Calculated maximum atomic spin moments of crystals that contain chromium

Below we give the maximum atomic spin moments for 7 crystals that contain chromium, as calculated with LDA (VWN) in FLEUR. Before computing these values, we optimize the structures with r2SCAN. The mean atomic mass does not come from the calculations but follows directly from the formula. The results do not establish that every crystal here can be made, and some are known only from calculations.

```
crystal    structure  mean atomic mass (u)  max. spin moment of an atom (μB)
HfNb2CrC4        R3m                 58.04                               1.6
Cr2HgS4       spinel                 61.83                               2.8
CaCrO2        P4/mmm                 31.02                               2.3
Zr4CrC2N3     I4/mmm                 48.29                               2.5
MgCr2S4       spinel                 36.65                               2.8
CrCo2Ge      Heusler                 60.62                               2.0
Nb2CrCN2       P-3m1                 46.31                               2.4
```

Cr2HgS4 and CrCo2Ge have nearly the same mean atomic mass (61.83 u and 60.62 u) but clearly different maximum atomic spin moment (2.8 μB and 2.0 μB). In this set, the maximum atomic spin moment does not follow the mean atomic mass in any evident way.